Below are 6 crystals with the fcc structure. Their lattice parameter a and Drude plasma energy come from optB86b-vdW calculations carried out in VASP 6.6.1.

```json
[
  {"crystal": "Li", "a (Å)": 4.3503, "Drude plasma energy (eV)": 6.6},
  {"crystal": "Ir", "a (Å)": 3.8604, "Drude plasma energy (eV)": 10.4},
  {"crystal": "Pb", "a (Å)": 4.9813, "Drude plasma energy (eV)": 9.2},
  {"crystal": "Hf", "a (Å)": 4.4394, "Drude plasma energy (eV)": 6.5},
  {"crystal": "Ba", "a (Å)": 6.1641, "Drude plasma energy (eV)": 2.9},
  {"crystal": "Ag", "a (Å)": 4.0890, "Drude plasma energy (eV)": 9.2}
]
```

Among these crystals, Ir has the smallest lattice parameter a, 3.8604 Å, while that of Ba is largest, 6.1641 Å. A larger lattice parameter a tends to go with a lower Drude plasma energy in this table. Pb and Li go against this tendency: Pb has the larger lattice parameter a (4.9813 Å against 4.3503 Å), yet its Drude plasma energy, 9.2 eV, is higher than that of Li, 6.6 eV.